The table lists the maximum gap near the Fermi level, substitution energy and change in volume per atom of 14 point defects in crystals that contain oxygen, calculated with PBEsol in the unnamed code.

| crystal | crystal structure | defect | max. gap near the Fermi level (eV) | substitution energy (eV) | change in volume (%) |
|---|---|---|---|---|---|
| K2TaSbO6 | Fm-3m | Cl-doped, cell of 40 atoms | 1.790 | 4.669 | 5.2 |
| InCuO2 | R-3m | Se-doped, cell of 28 atoms | 0.395 | 3.155 | 4.7 |
| Ba2LaTaO6 | R-3 | Se-doped, cell of 30 atoms | 2.474 | 3.453 | 4.3 |
| LaSc2RuO6 | R3 | P-doped, cell of 40 atoms | 0.898 | 4.197 | 3.4 |
| ScTaO4 | P2/c | Bi-doped, cell of 24 atoms | 2.192 | 7.591 | 2.1 |
| Si2SnO6 | C2 | In-doped, cell of 36 atoms | 3.210 | 2.418 | 1.3 |
| Zn4SiSnO8 | I-4 | Ga-doped, cell of 28 atoms | 1.485 | 0.075 | 0.9 |
| Li3AsO4 | Pmn2_1 | N-doped, cell of 32 atoms | 2.792 | 5.296 | 0.9 |
| ScZnAlO4 | R3m | Si-doped, cell of 28 atoms | 2.957 | 2.941 | 0.4 |
| SbO2 | C2/c | Ge-doped, cell of 36 atoms | 1.109 | 1.100 | -0.3 |
| La2SeO2 | P-3m1 | Eu-doped, cell of 30 atoms | 2.223 | 1.454 | -0.6 |
| InAgSe2O8 | C2/m | F-doped, cell of 48 atoms | 0.833 | -0.617 | -0.8 |
| BaScIO2 | Cmcm | Se-doped, cell of 30 atoms | 2.314 | 2.347 | -0.8 |
| SrTiO3 | I4/mcm | Y-doped, cell of 40 atoms | 2.275 | -0.491 | -0.8 |

Crystals with a higher substitution energy generally have a larger change in volume per atom as well. Contrary to this tendency, the change in volume per atom of N-doped Li3AsO4 (0.9 %) is smaller than that of Se-doped InCuO2 (4.7 %), even though the substitution energy of N-doped Li3AsO4 (5.296 eV) is higher than that of Se-doped InCuO2 (3.155 eV). The mean change in volume per atom is 3.9 % for the 3 crystals that contain tantalum and 0.8 % for the rest. Defect energies are stated for neutral defects, with the pure elements as the reservoir for atoms added or removed.